A look at crystals of space group P2/m through their mean nearest-neighbour distance and density

For 14 crystals of space group P2/m, we calculated the mean nearest-neighbour distance and density with PET-OMat-S, using UPET. The results are collected in the table that follows. One column is different in kind: the mean atomic mass is simply worked out from the formula of each crystal.

| crystal | mean nearest-neighbour distance (Å) | mean atomic mass (u) | density (g/cm³) |
|---|---|---|---|
| GaAgB4C4 | 1.6899 | 26.9 | 4.230 |
| CrFeB8 | 1.7842 | 19.4 | 4.452 |
| Li2CoGeO4 | 1.9949 | 26.2 | 4.767 |
| WMoTeO9 | 1.9153 | 45.9 | 5.008 |
| FeSeS | 2.2902 | 55.6 | 6.076 |
| TiTaAl2 | 2.8656 | 70.7 | 6.889 |
| Al3WN4 | 2.0389 | 40.1 | 7.228 |
| ZrHfNb2O8 | 2.1878 | 48.6 | 7.434 |
| HfCr2AlN4 | 2.0843 | 45.7 | 7.965 |
| Co3Ni | 2.4567 | 58.9 | 9.062 |
| ZrHf2C3 | 2.3281 | 80.7 | 10.549 |
| Fe5Ni3Pt2 | 2.5201 | 84.5 | 11.306 |
| Ta3Ru5W2 | 2.6396 | 141.6 | 15.031 |
| W3Mo | 2.7518 | 161.9 | 16.718 |

There is a general tendency in the table for a larger mean nearest-neighbour distance to go along with a higher mean atomic mass. The tendency does not hold everywhere. Compared with Fe5Ni3Pt2, TiTaAl2 has a larger mean nearest-neighbour distance (2.8656 Å against 2.5201 Å) but a lower mean atomic mass (70.7 u against 84.5 u). Al3WN4 and WMoTeO9 also go against the trend. Although Al3WN4 has the larger mean nearest-neighbour distance of the two (2.0389 Å versus 1.9153 Å), the mean atomic mass of Al3WN4 is lower: 40.1 u, compared with 45.9 u for WMoTeO9. Of all the crystals in the table, TiTaAl2 has the largest mean nearest-neighbour distance, at 2.8656 Å, and GaAgB4C4 has the smallest, at 1.6899 Å. A calculation of this sort does not reveal whether all of these crystals can be synthesised. Several may exist only on paper.